**Effective electron mass and band gap of crystals that contain nitrogen**

The effective electron mass and band gap given here for 9 crystals that contain nitrogen were obtained by calculation, with PBEsol as the method and SIESTA 5.4.2 as the code. The structures used here were relaxed beforehand with PBE, a separate method from the one used for the properties. The mean atomic mass listed here is derived from the formula, not computed by the workflow.

| crystal | electron mass (mₑ) | band gap (eV) | mean atomic mass (u) |
|---|---|---|---|
| Ge3Sn3N8 (P-6) | 0.143 | 0.500 | 49.01 |
| Ge5SnN8 (R-3m) | 0.144 | 0.976 | 42.42 |
| Zr3Ge3N8 (Imm2) | 0.252 | 0.634 | 43.12 |
| GaInB2N4 (P3m1) | 0.331 | 0.987 | 32.77 |
| Ta3N5 (Cmcm) | 0.384 | 1.107 | 76.61 |
| Al3In2As3N8 (Pm) | 0.426 | 0.678 | 40.46 |
| SiGeN2O (P2_1) | 0.505 | 3.637 | 28.95 |
| YAl10InN12 (P-1) | 0.515 | 3.416 | 26.73 |
| Na3WN3 (Cc) | 0.813 | 1.691 | 42.12 |

Looking at the band gap column, SiGeN2O stands at the top with 3.637 eV, whereas Ge3Sn3N8, at 0.500 eV, has the smallest band gap of the table. Across the table, crystals with a larger band gap mostly have a larger effective electron mass as well, although the link is not strict. Not every pair fits the tendency. The band gap of GaInB2N4 (0.987 eV) is larger than that of Al3In2As3N8 (0.678 eV), but the effective electron mass of GaInB2N4, 0.331 mₑ, is smaller than the 0.426 mₑ found for Al3In2As3N8.